# Calculated effective hole mass, effective electron mass and density for crystals that contain zinc

For 16 crystals that contain zinc, the effective hole mass, effective electron mass and density were calculated with SCAN, using GPAW, and are collected in the following table.

```
crystal,structure,hole mass (mₑ),electron mass (mₑ),density (g/cm³)
KZnSb,P-6m2,0.11,0.1,4.08
LiZnAs,half-Heusler,0.15,0.1,4.78
ZnCd3Te4,P-43m,0.19,0.1,5.79
Li2Zn2AsP,P-4m2,0.20,0.3,4.29
LiZnP,half-Heusler,0.24,0.3,3.72
Zn4Te2SeS,P-42m,0.25,0.1,5.36
Zn3TeSe2,I-4m2,0.25,0.1,5.50
KZnP,P-6m2,0.26,0.5,3.13
Zn2TeSe,P3m1,0.26,0.1,5.56
Zn2TeS,P3m1,0.28,0.2,5.11
Zn4TeSeS2,P-42m,0.30,0.2,4.98
Zn4SeS3,P-43m,0.36,0.2,4.51
ZnCd3S4,P-43m,0.37,0.2,4.69
Zn2Cd2SeS3,P3m1,0.39,0.2,4.80
Zn2Be2SeS3,P3m1,0.44,0.4,3.81
ZnS,wurtzite,0.49,0.2,4.18
```

The density is highest for ZnCd3Te4 (5.79 g/cm³) and lowest for KZnP (3.13 g/cm³). The density and the effective electron mass broadly run in opposite directions: the crystals with a higher density mostly have a smaller effective electron mass. Against this tendency, Zn2TeS has a higher density than KZnSb (5.11 g/cm³ against 4.08 g/cm³) and still a larger effective electron mass (0.2 mₑ against 0.1 mₑ).